# Mean nearest-neighbour distance and maximum zone-centre phonon frequency without LO shift of crystals that contain iron

Below are 11 crystals that contain iron. For each one the table gives the mean nearest-neighbour distance and maximum zone-centre phonon frequency without LO shift, as calculated with EAM in LAMMPS 22 Jul 2025.

```
crystal         structure  mean nearest-neighbour distance (Å)  max. phonon at Γ, no LO shift (cm⁻¹)
ZrFe2         cubic Laves                               2.5790                                398.87
Fe2CoPd              Pmmm                               2.5388                                268.56
Fe2Co2Ni7Pt          Pmm2                               2.4902                                309.14
Fe2Co3Ni2Pt7         P4mm                               2.6041                                243.70
FePd2Pt           Heusler                               2.6105                                219.76
FePd3Pt4            P-4m2                               2.7058                                216.00
Fe4Ni3Pt             C2/m                               2.4981                                290.63
Fe3Ni3Pt              R3m                               2.5093                                289.14
Fe2Pd                C2/c                               2.5752                                242.51
Fe2Pd               P-3m1                               2.5709                                245.42
Fe8Ni3Pt            P-3m1                               2.5252                                280.32
```

Crystals with a higher maximum zone-centre phonon frequency without LO shift tend to have a smaller mean nearest-neighbour distance, though there are exceptions. Exceptions exist. Take ZrFe2: its maximum zone-centre phonon frequency without LO shift, 398.87 cm⁻¹, is higher than that of Fe8Ni3Pt, 280.32 cm⁻¹. Yet its mean nearest-neighbour distance, 2.5790 Å, is larger than that of Fe8Ni3Pt, 2.5252 Å. The highest maximum zone-centre phonon frequency without LO shift in the table belongs to ZrFe2 (398.87 cm⁻¹). The lowest maximum zone-centre phonon frequency without LO shift belongs to FePd3Pt4 (216.00 cm⁻¹). On average, the maximum zone-centre phonon frequency without LO shift is 238.45 cm⁻¹ for the 5 crystals that contain palladium, and 301.97 cm⁻¹ for the others.